**Table of mean nearest-neighbour distance, formation energy and isotopically pure lattice thermal conductivity at 300 K for crystals that contain zinc**

Below are the mean nearest-neighbour distance, formation energy and isotopically pure lattice thermal conductivity at 300 K for 13 crystals that contain zinc. I computed every value with PET-OMAD-S in UPET.

```
crystal      structure  mean nearest-neighbour distance (Å)  formation energy (eV/atom)  lattice thermal conductivity at 300 K, single isotopes (W/(m K))
ZnCd2SeS2         Imm2                               2.4530                      −0.647                                                             10.09
Zn2Cd2TeS3        P3m1                               2.4387                      −0.555                                                              2.73
Mg2Zn2TeS3        P3m1                               2.4204                      −0.896                                                              4.91
Zn3HgTe4         P-43m                               2.6614                      −0.327                                                              2.74
Zn2GaCuS4        I-42m                               2.2870                      −0.720                                                             18.36
ZnGeAs2          I-42d                               2.4413                      −0.128                                                             16.79
SrZn2As2         P-3m1                               2.6398                      −0.657                                                              4.54
Zn4Se3S          P-43m                               2.3771                      −0.706                                                             16.21
ZnCu2GeTe4         I-4                               2.5633                      −0.130                                                              8.43
Zn5Se4S            R3m                               2.4009                      −0.697                                                             14.65
Mg2ZnCd2Te5        R3m                               2.7442                      −0.550                                                              4.37
ZnCd2S3           Imm2                               2.3901                      −0.690                                                             12.37
Zn2HgTe2Se       I-4m2                               2.5894                      −0.366                                                              1.44
```

I get the lowest isotopically pure lattice thermal conductivity at 300 K for Zn2HgTe2Se (1.44 W/(m K)) and the highest isotopically pure lattice thermal conductivity at 300 K for Zn2GaCuS4 (18.36 W/(m K)). The isotopically pure lattice thermal conductivity at 300 K and the mean nearest-neighbour distance tend to move in opposite directions in this table, although a few rows break the pattern. ZnGeAs2 and ZnCd2S3 do not fit the trend: isotopically pure lattice thermal conductivity at 300 K 16.79 W/(m K) against 12.37 W/(m K), yet mean nearest-neighbour distance 2.4413 Å against 2.3901 Å, so the mean nearest-neighbour distance of ZnGeAs2 is larger. SrZn2As2 and Zn2Cd2TeS3 likewise do not fit. I get a higher isotopically pure lattice thermal conductivity at 300 K for SrZn2As2 (4.54 W/(m K)) than for Zn2Cd2TeS3 (2.73 W/(m K)), and still the mean nearest-neighbour distance of SrZn2As2 (2.6398 Å) is larger than that of Zn2Cd2TeS3 (2.4387 Å). Taking only the 6 crystals that contain tellurium, I get a mean isotopically pure lattice thermal conductivity at 300 K of 4.10 W/(m K). The others give 13.29 W/(m K).